Table of crystals that contain oxygen with their bulk modulus and band gap

For 7 crystals that contain oxygen, the table gives bulk modulus and band gap. Everything in it was computed with BEEF-vdW in VASP 6.6.1.

| crystal | bulk modulus (GPa) | band gap (eV) |
|---|---|---|
| Sr2NbAlO6 (Fm-3m) | 163 | 3.030 |
| YGaO3 (cubic perovskite) | 182 | 2.813 |
| Sr2Sb2S3O2 (C2/m) | 43 | 1.219 |
| BiO2 (I4_1/amd) | 96 | 0.000 |
| LuGaO3 (cubic perovskite) | 184 | 3.154 |
| Y3InO (Pm-3m) | 81 | 0.000 |
| CaBiAsO6 (P312) | 91 | 1.463 |

LuGaO3 has the highest bulk modulus in the table (184 GPa), and Sr2Sb2S3O2 has the lowest bulk modulus (43 GPa). As a rule, a higher bulk modulus goes along with a larger band gap in this table, though it doesn't hold for every pair. BiO2 and Sr2Sb2S3O2 go against it. The bulk modulus of BiO2 is higher than that of Sr2Sb2S3O2 (96 GPa and 43 GPa), but the band gap of BiO2 is smaller: 0.000 eV compared with 1.219 eV.